Phosphorus vacancies compared by outward shift of the neighbours, maximum gap near the Fermi level and maximum shift of a host atom

Below are 8 phosphorus vacancies. For each, outward shift of the neighbours, maximum gap near the Fermi level and maximum shift of a host atom were computed with PBEsol in GPAW.

```
crystal    crystal structure                                            defect  mean outward shift of neighbours (Å)  max. gap near the Fermi level (eV)  max. shift of a host atom (Å)
Al2AsP                 P-4m2                       P vacancy, cell of 63 atoms                                −0.224                                1.09                           0.25
BP               zinc blende                       P vacancy, cell of 53 atoms                                 0.130                                0.70                           0.13
Sr3P4                   Fdd2         P vacancy (8-fold site), cell of 27 atoms                                 0.001                                0.58                           0.11
AsP                        –  P vacancy (site 2 of 3), sheet, cell of 35 atoms                                −0.414                                0.54                           1.61
In5As2P3                  Cm         P vacancy (site 2 of 3), cell of 29 atoms                                −0.281                                0.53                           0.36
Li4PH                   C2/c                       P vacancy, cell of 23 atoms                                 0.018                                0.52                           0.22
SiP                        –  P vacancy (site 3 of 3), sheet, cell of 35 atoms                                −0.169                                0.46                           0.43
AlIn2As2P               Imm2                       P vacancy, cell of 29 atoms                                −0.100                                0.44                           0.52
```

Maximum shift of a host atom and outward shift of the neighbours run in opposite directions, as a rule. A larger maximum shift of a host atom mostly comes with a smaller outward shift of the neighbours. Exceptions exist. Take the P vacancy in AlIn2As2P: its maximum shift of a host atom, 0.52 Å, is larger than that of the P vacancy in Al2AsP, 0.25 Å. Yet its outward shift of the neighbours, −0.100 Å, is larger than that of the P vacancy in Al2AsP, −0.224 Å. At the top for outward shift of the neighbours stands the P vacancy in BP, with 0.130 Å. At the bottom stands the P vacancy in AsP, with −0.414 Å. The 4 crystals that contain arsenic have a mean outward shift of the neighbours of −0.255 Å. The others average −0.005 Å.